For 6 crystals with the cubic perovskite structure that contain chlorine, the density and mean nearest-neighbour distance were calculated with MACE-MPA-0. The calculations were done in MACE. The table shows the results. The mean atomic mass column was not calculated. It comes from the formula of each crystal.

| crystal | mean atomic mass (u) | density (g/cm³) | mean nearest-neighbour distance (Å) |
|---|---|---|---|
| CsSnCl3 | 72 | 3.338 | 3.05 |
| CsCdCl3 | 70 | 3.826 | 2.89 |
| RbCdCl3 | 61 | 3.405 | 2.87 |
| KCdCl3 | 52 | 2.929 | 2.85 |
| NaCdCl3 | 48 | 2.817 | 2.83 |
| LiCdCl3 | 45 | 2.644 | 2.82 |

The table spans values of the mean nearest-neighbour distance from 2.82 Å to 3.05 Å. The top value is found for CsSnCl3. The bottom value is found for LiCdCl3. Sorting the crystals by mean atomic mass gives exactly the same order as sorting them by mean nearest-neighbour distance. There is no exception. One element changes down its group in the series LiCdCl3 2.82 Å, NaCdCl3 2.83 Å, KCdCl3 2.85 Å, RbCdCl3 2.87 Å, CsCdCl3 2.89 Å. Along this series, the mean nearest-neighbour distance grows at each step.